# Results for films with (110) faces: ionisation energy and minimum direct gap

Calculations with PBE in GPAW provide the ionisation energy and minimum direct gap of 12 films with (110) faces, which are set out in the table below.

```
crystal,crystal structure,film,ionisation energy (eV),minimum direct gap (eV)
SrCO3(110),Pnma,8.4 Å,5.3,3.1
TiSiO4(110),I4_1md,8.8 Å,7.8,2.3
MgSe(110),rock salt,3.9 Å,5.3,1.8
PbS(110),rock salt,8.5 Å,4.7,1.5
CdS(110),–,"15 Å, S at the surface",6.0,1.4
CdO(110),zinc blende,3.6 Å,5.7,1.1
Si(110),diamond,"11.6 Å, H-capped",4.7,1.0
Al3SbAs2(110),–,"12 Å, Sb at the surface",4.6,0.9
Al2SbP(110),–,"8 Å, Sb at the surface",4.4,0.5
InN(110),zinc blende,14.3 Å,5.2,0.3
PbSe(110),rock salt,19.8 Å,4.5,0.3
SnPb3Te3Se(110),P4/mmm,16.1 Å,4.2,0.2
```

Within this set, SrCO3(110) has the largest minimum direct gap, at 3.1 eV, whereas SnPb3Te3Se(110) has the smallest minimum direct gap, at 0.2 eV. There is a general tendency for the ionisation energy to increase along with the minimum direct gap: a larger minimum direct gap usually goes together with a higher ionisation energy. The comparison between SrCO3(110) and CdS(110) does not fit this picture. The minimum direct gap of SrCO3(110) is 3.1 eV, larger than the 1.4 eV of CdS(110), but the ionisation energy of SrCO3(110) is lower, at 5.3 eV compared with 6.0 eV. A further exception is found for Al3SbAs2(110) and InN(110). Of the two, Al3SbAs2(110) has the larger minimum direct gap (0.9 eV against 0.3 eV), yet its ionisation energy of 4.6 eV is lower than the 5.2 eV of InN(110).